**Computed Fermi velocity, maximum zone-centre phonon frequency without LO shift and minimum optical phonon frequency for crystals that contain nitrogen**

For 12 crystals that contain nitrogen, we calculated the Fermi velocity, maximum zone-centre phonon frequency without LO shift and minimum optical phonon frequency with r2SCAN, using VASP, and the results are collected in the table below. The column for mean atomic mass is derived from each formula and does not depend on the calculations.

```
crystal	mean Fermi velocity (×10⁵ m/s)	max. phonon at Γ, no LO shift (cm⁻¹)	mean atomic mass (u)	min. optical phonon at Γ (cm⁻¹)
RbN2 (I4/mmm)	3.318	2003.03	37.8	173
MgN2 (I4/mmm)	4.457	1533.23	17.4	183
TiVCN (P4/mmm)	4.864	642.82	31.2	251
TiN (P6_3/mmc)	4.976	638.60	30.9	274
BaN2 (I4/mmm)	5.310	1606.21	55.1	221
Ga2PN (P4/mmm)	5.373	393.03	46.1	-246
ZrCrN2 (P4/mmm)	5.914	556.81	42.8	183
Nb2N (CdI2 type)	6.253	526.16	66.6	139
Ti2CN (P4/mmm)	6.287	608.54	30.4	293
Ta2N (CdI2 type)	6.603	556.24	125.3	95
AlInAsN (Pmm2)	6.651	594.51	57.7	115
Zr2CN (P4/mmm)	8.564	512.33	52.1	213
```

In general, the maximum zone-centre phonon frequency without LO shift is lower where the Fermi velocity is higher, although the trend is not strict. The trend does not hold for AlInAsN and Ga2PN. Although the Fermi velocity of AlInAsN, 6.651 ×10⁵ m/s, is higher than that of Ga2PN, 5.373 ×10⁵ m/s, its maximum zone-centre phonon frequency without LO shift is higher, at 594.51 cm⁻¹ against 393.03 cm⁻¹. The Fermi velocity of BaN2 (5.310 ×10⁵ m/s) is close to that of Ga2PN (5.373 ×10⁵ m/s), whereas their maximum zone-centre phonon frequency without LO shift is clearly different (1606.21 cm⁻¹ and 393.03 cm⁻¹). In the phonon table, negative frequencies stand for imaginary modes, which indicate that the structure is not stable in this form.